For 6 arsenic-doped crystals I calculated the distance to the site's neighbours and change in volume per atom with r2SCAN, running the calculations in GPAW. The results are in the table that follows.

```
crystal   crystal structure                      defect  mean distance to neighbours (Å)  change in volume (%)
Ge                  diamond  As-doped, cell of 32 atoms                           2.5163                  0.98
SiGe7                   R3m  As-doped, cell of 32 atoms                           2.5090                  1.20
Si3Ge4C                 R3m  As-doped, cell of 32 atoms                           2.4045                  0.21
Zn2PBr                 P3m1  As-doped, cell of 36 atoms                           2.3677                  0.77
Be4Te3Se              P-43m  As-doped, cell of 32 atoms                           2.2305                 -1.89
Si4GeC                 P3m1  As-doped, cell of 24 atoms                           2.0207                 -0.20
```

As a tendency, the distance to the site's neighbours and the change in volume per atom rise together in this table. The tendency does not hold for As-doped Ge and As-doped SiGe7. The distance to the site's neighbours of As-doped Ge is 2.5163 Å and that of As-doped SiGe7 is 2.5090 Å, but the change in volume per atom of As-doped Ge, 0.98 %, is smaller than the 1.20 % of As-doped SiGe7. The largest change in volume per atom in the table belongs to As-doped SiGe7, at 1.20 %, and the smallest to As-doped Be4Te3Se, at -1.89 %.